Computed values of the bulk modulus, shear modulus, density and elastic constant C11 are given for 13 crystals of two elements. We used SevenNet-l3i5 within SevenNet 0.13.0.

```
crystal	structure	bulk modulus (GPa)	shear modulus (GPa)	density (g/cm³)	C11 (GPa)
TiRh7	Fm-3m	251.0	87.8	11.162	316
NbP	I4_1md	193.1	100.5	6.379	326
CoRh	WC type	184.4	73.9	10.704	269
AlPd7	I4/mmm	178.3	48.2	10.546	207
Ag2Pd7	P-31m	150.4	45.6	11.143	231
Hf5Se4	I4/m	81.1	35.1	10.197	105
LiPd	WC type	76.7	26.6	6.609	137
Mg4N	Pm-3m	67.4	31.6	2.228	114
Mg2Al5	I4/mmm	56.9	10.3	2.413	70
GdSb	rock salt	56.4	26.7	7.517	138
CdS	wurtzite	53.2	15.1	4.572	74
InS	rock salt	47.3	18.6	5.408	95
PtPb2	P31m	25.8	8.5	12.401	49
```

We observe a positive trend between the elastic constant C11 and the shear modulus. Exceptions may occur. The trend does not hold for LiPd and Hf5Se4. LiPd has an elastic constant C11 of 137 GPa, which is higher than the 105 GPa of Hf5Se4. Its shear modulus of 26.6 GPa is still lower than the 35.1 GPa of Hf5Se4. NbP has the highest shear modulus in the table, at 100.5 GPa. PtPb2 has the lowest, at 8.5 GPa.